# Crystals that contain titanium: density, Drude plasma energy and electron mean free path at 300 K

Here we collect calculated values of the density, Drude plasma energy and electron mean free path at 300 K for 8 crystals that contain titanium. Every value comes from r2SCAN calculations run in the unnamed code.

```
crystal           density (g/cm³)  Drude plasma energy (eV)  electron mean free path at 300 K (nm)
TiIn (Pmma)                   7.1                      3.54                                      4
TiAlCuRh (F-43m)              7.3                      3.90                                      3
TiGe (Cmcm)                   6.3                      2.81                                      6
TiTaRu2 (P4/mmm)             11.9                      4.50                                      4
Ti2AlC (R-3m)                 4.0                      3.75                                     13
TiTaCu (P4/nmm)              10.5                      5.22                                      3
Ti2AlC (R3m)                  4.0                      3.58                                     14
TiAl3 (Pmmm)                  3.3                      4.14                                      9
```

The electron mean free path at 300 K and the density tend to move in opposite directions: a longer electron mean free path at 300 K mostly goes with a lower density. The trend does not hold for TiTaRu2 and TiAlCuRh. Although the electron mean free path at 300 K of TiTaRu2 is longer (4 nm against 3 nm), its density of 11.9 g/cm³ is higher than the 7.3 g/cm³ of TiAlCuRh. If we separate out the 4 crystals that contain aluminium, their mean density comes to 4.7 g/cm³, compared with 8.9 g/cm³ for the rest. Of the crystals listed, TiTaRu2 has the highest density (11.9 g/cm³) and TiAl3 the lowest (3.3 g/cm³).